## Outward shift of the neighbours, maximum gap near the Fermi level and maximum shift of a host atom of point defects in crystals that contain silicon

The table below lists the outward shift of the neighbours, maximum gap near the Fermi level and maximum shift of a host atom of 11 point defects in crystals that contain silicon, all calculated with GFN1-xTB in tblite 0.8.0.

| crystal | crystal structure | defect | mean outward shift of neighbours (Å) | max. gap near the Fermi level (eV) | max. shift of a host atom (Å) |
|---|---|---|---|---|---|
| Si5GeN8 | Pm | Ge-on-Si antisite (site 2 of 5), cell of 28 atoms | 0.11 | 4.03 | 0.1 |
| SiC | wurtzite | C-on-Si antisite, −0.75% biaxial strain in the (0001) plane, cell of 36 atoms | −0.26 | 2.30 | 0.3 |
| Si5PbC6 | P3m1 | Pb-on-Si antisite (site 5 of 5), cell of 36 atoms | 0.28 | 1.71 | 0.3 |
| Si5SnC6 | Cm | C vacancy (site 5 of 6), cell of 23 atoms | −0.11 | 0.44 | 0.3 |
| Si4SnC5 | P3m1 | C vacancy (site 2 of 5), cell of 39 atoms | −0.17 | 0.44 | 0.5 |
| Si7Ge3 | Cm | Ge-on-Si antisite (site 4 of 7), cell of 30 atoms | 0.05 | 0.38 | 0.0 |
| Si5Ge3 | R3m | Si-on-Ge antisite (site 3 of 3), cell of 32 atoms | −0.05 | 0.32 | 0.1 |
| Si7Ge8Sn | Cm | Si vacancy (site 1 of 7), cell of 31 atoms | −0.17 | 0.25 | 0.2 |
| SiGe | P3m1 | Ge-on-Si antisite (next to 1 Ge and 3 Si), cell of 24 atoms | 0.04 | 0.24 | 0.0 |
| Si2Ge | P-3m1 | Si-on-Ge antisite, +1% biaxial strain in the (0001) plane, cell of 24 atoms | −0.05 | 0.24 | 0.0 |
| SiGe3 | P-4m2 | Ge-on-Si antisite, cell of 32 atoms | 0.03 | 0.21 | 0.0 |

As a rough guide, the crystals whose maximum shift of a host atom is larger are mostly also the ones whose maximum gap near the Fermi level is larger. Compare the C vacancy in Si5SnC6 with the Ge-on-Si antisite in Si5GeN8: the maximum shift of a host atom is 0.3 Å for the C vacancy in Si5SnC6 and 0.1 Å for the Ge-on-Si antisite in Si5GeN8, so the C vacancy in Si5SnC6 has the larger maximum shift of a host atom. Even so, its maximum gap near the Fermi level of 0.44 eV is smaller than the 4.03 eV of the Ge-on-Si antisite in Si5GeN8. Likewise, the C vacancy in Si4SnC5 has a larger maximum shift of a host atom than the C-on-Si antisite in SiC (0.5 Å and 0.3 Å), but the maximum gap near the Fermi level of the C vacancy in Si4SnC5 is smaller than that of the C-on-Si antisite in SiC, with 0.44 eV against 2.30 eV.